Comparing crystals that contain lead by band gaps

Using PBE in SIESTA 5.4.2, we calculated the band gaps of 11 crystals that contain lead, and the results are collected in the table below. The crystal structures had already been relaxed with r2SCAN before these calculations were made. The figure for mean atomic mass is no product of the calculations: the formula fixes it. Calculations of this type do not settle whether every crystal listed here can be made, and some of them are purely hypothetical.

```
crystal,structure,mean atomic mass (u),band gap (eV)
BaZrHfPbO6,Pmmm,71.0,3.4
BaZr2PbO6,P4/mmm,62.3,3.3
SrZr2PbO6,P4/mmm,57.3,3.1
CaZr2PbO6,P4/mmm,52.6,2.9
PbSe,rock salt,143.1,0.5
Pb6SeS5,C2/m,123.5,0.5
PdPbS2,Imma,94.4,0.2
SrTa2PbO6,P4/mmm,75.3,0.0
SrNb2PbO6,P4/mmm,57.7,0.0
Si3Ge2PbC2,Cmm2,57.6,0.0
Ge15Pb,P3m1,81.0,0.0
```

The series CaZr2PbO6 2.9 eV, SrZr2PbO6 3.1 eV, BaZr2PbO6 3.3 eV shows the band gap increasing steadily as one element is swapped for the next one down its group. Plotting the mean atomic mass against the band gap for these crystals would give a scatter with no clear trend. Among the 4 crystals that contain zirconium, the mean band gap comes to 3.2 eV, whereas the other crystals average 0.2 eV.